This table lists the ionisation energy, mean nearest-neighbour distance, band gap and electron affinity of 9 films with (110) faces. All values were calculated with PBE in VASP 6.6.1.

| crystal | crystal structure | film | ionisation energy (eV) | mean nearest-neighbour distance (Å) | band gap (eV) | electron affinity (eV) |
|---|---|---|---|---|---|---|
| GaN(110) | – | 8 Å, Ga at the surface | 5.7 | 1.92 | 1.402 | 4.32 |
| ZnTe(110) | zinc blende | 6.6 Å | 5.3 | 2.63 | 1.697 | 3.56 |
| GaAs(110) | zinc blende | 10.2 Å | 4.9 | 2.47 | 0.844 | 4.07 |
| InAs(110) | – | 13 Å, As at the surface | 4.9 | 2.66 | 0.489 | 4.36 |
| AlSb(110) | zinc blende | 15.4 Å | 4.8 | 2.69 | 0.595 | 4.22 |
| MgPb2Te2Se(110) | I4mm | 12.6 Å | 4.5 | 2.89 | 0.580 | 3.91 |
| MgCdO2(110) | P4/mmm | 4.6 Å | 4.3 | 2.16 | 0.472 | 3.87 |
| ScAl2GaN4(110) | P4mm | 10.7 Å | 4.1 | 2.02 | 0.994 | 3.10 |
| Ca3BN3(110) | P4/mmm | 10.1 Å | 2.8 | 1.89 | 0.786 | 2.02 |

As a rule, the electron affinity is larger where the ionisation energy is higher. This is a tendency, not a strict law. Compare ZnTe(110) with AlSb(110). Although ZnTe(110) has the higher ionisation energy (5.3 eV, against 4.8 eV), its electron affinity of 3.56 eV is smaller than the 4.22 eV of AlSb(110). On average, the electron affinity is 3.15 eV for the 3 crystals that contain nitrogen, and 4.00 eV for the rest.